# Crystals of space group P2 that contain germanium, with density and lattice parameter c

Calculated density and lattice parameter c are tabulated for 9 crystals of space group P2 that contain germanium. Calculations were done with PET-OMat-S in UPET 0.3.1. The mean atomic mass is not a calculated result. It follows from the formula.

```
crystal    density (g/cm³)  mean atomic mass (u)   c (Å)
ZrSiGeO6              2.86                  32.0  5.6892
HfSiGeO6              3.77                  41.7  5.6516
ZrTi2GeO8             4.37                  32.3  5.7012
Na6WGeO8              4.38                  32.7  5.7501
TiSiGe                5.42                  49.5  4.9966
Ge3SnO8               6.28                  38.7  4.9638
Hf2TiGeO8             6.58                  50.5  5.7861
GeSn3O8               6.62                  46.4  5.1948
ZrHf2GeO8             6.68                  54.1  5.9044
```

No clear relation between the mean atomic mass and the lattice parameter c is seen in this table.